For 18 crystals of space group P4mm, we calculated the elastic constant C13, shear modulus, elastic constant C11 and density with PET-MAD-S 1.6, using UPET, and the results are collected in the table below.

<table>
<tr><th>crystal</th><th>C13 (GPa)</th><th>shear modulus (GPa)</th><th>C11 (GPa)</th><th>density (g/cm³)</th></tr>
<tr><td>Ca4AlBi</td><td>21.9</td><td>16.7</td><td>37.7</td><td>3.31</td></tr>
<tr><td>Ca4ZnBi</td><td>18.0</td><td>17.9</td><td>40.5</td><td>3.75</td></tr>
<tr><td>Ti3Al11W2</td><td>68.7</td><td>57.4</td><td>154.1</td><td>5.47</td></tr>
<tr><td>Zr2Ge2PCl</td><td>71.9</td><td>66.8</td><td>179.0</td><td>5.94</td></tr>
<tr><td>Zr2Ge2PI</td><td>19.8</td><td>37.5</td><td>179.0</td><td>6.23</td></tr>
<tr><td>Mo2Si3Ge</td><td>69.0</td><td>170.9</td><td>354.7</td><td>7.04</td></tr>
<tr><td>BaPd2SbP</td><td>43.9</td><td>23.9</td><td>121.4</td><td>7.12</td></tr>
<tr><td>BaPd2GeP</td><td>51.5</td><td>39.8</td><td>145.7</td><td>7.41</td></tr>
<tr><td>La2Pd3IrSi4</td><td>98.8</td><td>42.4</td><td>176.9</td><td>8.24</td></tr>
<tr><td>HfTi2NbN4</td><td>101.8</td><td>115.8</td><td>407.5</td><td>8.37</td></tr>
<tr><td>V3InCu3Pd</td><td>123.2</td><td>56.3</td><td>184.0</td><td>8.50</td></tr>
<tr><td>YPd3Ge</td><td>101.3</td><td>37.8</td><td>165.6</td><td>8.64</td></tr>
<tr><td>ZrHfN2</td><td>80.7</td><td>133.4</td><td>385.1</td><td>10.39</td></tr>
<tr><td>TaWSi2Ge2</td><td>84.2</td><td>143.5</td><td>289.7</td><td>10.72</td></tr>
<tr><td>Ti2TaWN2</td><td>165.6</td><td>82.8</td><td>348.3</td><td>11.05</td></tr>
<tr><td>TiNbPtRu</td><td>165.3</td><td>56.7</td><td>247.3</td><td>11.62</td></tr>
<tr><td>NbPtIrRu</td><td>174.0</td><td>86.1</td><td>438.2</td><td>15.85</td></tr>
<tr><td>PtRhIr2</td><td>174.6</td><td>145.1</td><td>473.7</td><td>19.69</td></tr>
</table>

- Of all the entries, PtRhIr2 reaches the highest density, 19.69 g/cm³, whereas Ca4AlBi shows the lowest, 3.31 g/cm³.
- Crystals with a higher elastic constant C13 tend to have a higher density as well.
- An exception is Zr2Ge2PCl: its elastic constant C13 is higher than that of BaPd2SbP (71.9 GPa against 43.9 GPa), yet its density is lower (5.94 g/cm³ against 7.12 g/cm³).
- For the 3 crystals that contain platinum, the mean density comes to 15.72 g/cm³, against 7.48 g/cm³ for all others.